The table below lists the density, density of states near the Fermi level and volume per atom of 8 crystals that contain silver, calculated at the PBE level with VASP.

```
crystal            density (g/cm³)  DOS within 0.2 eV of the Fermi level (states/eV per atom)  volume per atom (Å³)
Ag2As2Te3S3 (Cm)              4.53                                                      0.358                30.980
CuAgGeSe3 (Cm)                5.46                                                      0.165                24.392
Ti2Cu2Ag (R3m)                7.17                                                      1.060                15.321
InCu3AgBi (P-6m2)             9.22                                                      0.333                18.671
InAg6Sn (P4/mmm)              9.52                                                      0.282                19.206
Co4AgRh (P-6)                 9.71                                                      0.835                12.732
Cu2AgPt (R-3m)               12.32                                                      0.373                14.486
CuAgAu (I4mm)                12.79                                                      0.301                15.939
```

The highest density of states near the Fermi level in the table is found for Ti2Cu2Ag, at 1.060 states/eV per atom, and the lowest for CuAgGeSe3, at 0.165 states/eV per atom. In general, a higher density of states near the Fermi level goes along with a smaller volume per atom in this set. For Ag2As2Te3S3 and InAg6Sn the tendency does not hold. With 0.358 states/eV per atom, the density of states near the Fermi level of Ag2As2Te3S3 is higher than the 0.282 states/eV per atom of InAg6Sn, yet its volume per atom, 30.980 Å³, is larger than 19.206 Å³.

Compared with measurement, PBE usually gives slightly larger volumes and thus slightly too low densities.